We calculated the outward shift of the neighbours and defect formation energy of 13 point defects in crystals that contain tantalum with PET-OMat-S in UPET 0.3.1, and the results are listed below.

| crystal | crystal structure | defect | mean outward shift of neighbours (Å) | defect formation energy (eV) |
|---|---|---|---|---|
| Li2TaNbO6 | R3 | Li vacancy (site 1 of 2), cell of 39 atoms | 0.10 | 4.1 |
| TaCu3Se4 | P-43m | Cu-on-Ta antisite, cell of 32 atoms | -0.02 | 4.1 |
| TiTaCN | P4/mmm | Ta vacancy, cell of 31 atoms | 0.00 | 2.3 |
| TaNbAl6 | C2/m | Ta-on-Al antisite (next to 8 Al, 1 Nb and 3 Ta), cell of 24 atoms | 0.00 | 1.3 |
| TaCo3Ni3Mo | Amm2 | Ta-on-Co antisite (site 1 of 2), cell of 32 atoms | 0.07 | 1.2 |
| TaWMoP3 | Amm2 | W-on-Ta antisite, cell of 30 atoms | -0.02 | 1.0 |
| HfTaNbC3 | P3m1 | C vacancy (next to 3 Hf and 3 Ta), cell of 23 atoms | 0.06 | 0.9 |
| TaN | P-62m | N vacancy, cell of 35 atoms | -0.01 | 0.6 |
| Ta2NbC3 | I4/mmm | C vacancy (next to 1 Nb and 5 Ta), cell of 29 atoms | 0.08 | 0.2 |
| TaW2N3 | P-62c | Ta vacancy, cell of 35 atoms | 0.03 | 0.2 |
| Ta2NbN3 | Pmc2_1 | Nb-on-Ta antisite (3-fold site), cell of 24 atoms | 0.03 | 0.1 |
| TaNb2C3 | Immm | C vacancy (site 1 of 2), cell of 29 atoms | 0.09 | 0.0 |
| TiTaNbC3 | P3m1 | Ti-on-Nb antisite, cell of 24 atoms | -0.03 | -0.8 |

Of all the crystals in the table, the Li vacancy in Li2TaNbO6 has the largest outward shift of the neighbours at 0.10 Å, while the Ti-on-Nb antisite in TiTaNbC3 has the smallest outward shift of the neighbours at -0.03 Å. Knowing the outward shift of the neighbours of a crystal here tells you little about its defect formation energy. We treat the defects as neutral, with energies given for exchange of atoms with the pure elements.